The table lists the distance to the site's neighbours and change in volume per atom of 15 point defects in crystals that contain antimony, calculated with PBE in CP2K 2026.2.

```
crystal      crystal structure                                                               defect  mean distance to neighbours (Å)  change in volume (%)
La4BiSb3                 Pm-3m                                            S-doped, cell of 32 atoms                             3.16                 -2.16
Hf2GaSb3                 P-4m2                                                                25% W                             2.94                 -3.20
Ga3In3Sb4P2               C222                                           Pb-doped, cell of 24 atoms                             2.91                  1.41
Al2SbAs                    R3m                                           Pb-doped, cell of 28 atoms                             2.88                  2.79
PbSbS2Br                  C2/m                                           As-doped, cell of 30 atoms                             2.87                  0.39
In2SbAs                    R3m                                                             12.5% Se                             2.85                  1.15
Al2Ga3InSb6               P3m1                                                             16.7% Hg                             2.83                  0.56
GaInSbAs                  P3m1                                                             11.1% Sn                             2.77                  0.90
Al4SbAs3                  Pmm2                                           Te-doped, cell of 32 atoms                             2.76                 -0.14
AlInSbAs                  Pmm2                                                               25% Cd                             2.73                  2.29
RuSb2                     Pnnm  Pd-doped, −2.4% biaxial strain in the (001) plane, cell of 24 atoms                             2.68                  1.86
GaAlSb2                    R3m                                           Zn-doped, cell of 28 atoms                             2.66                 -0.38
In4Sb3P                  P-43m                                                             12.5% Zn                             2.65                 -3.37
In2SbP                     R3m                                                             14.3% Si                             2.63                  0.04
LaRu2SbO6                   R3                                                              16.7% N                             1.84                  2.80
```

No clear relation between the change in volume per atom and the distance to the site's neighbours is apparent in the table. The change in volume per atom ranges from -3.37 % for In4Sb3P with 12.5% Zn to 2.80 % for LaRu2SbO6 with 16.7% N. Pb-doped Al2SbAs and LaRu2SbO6 with 16.7% N have nearly the same change in volume per atom (2.79 % and 2.80 %) but clearly different values of distance to the site's neighbours (2.88 Å and 1.84 Å).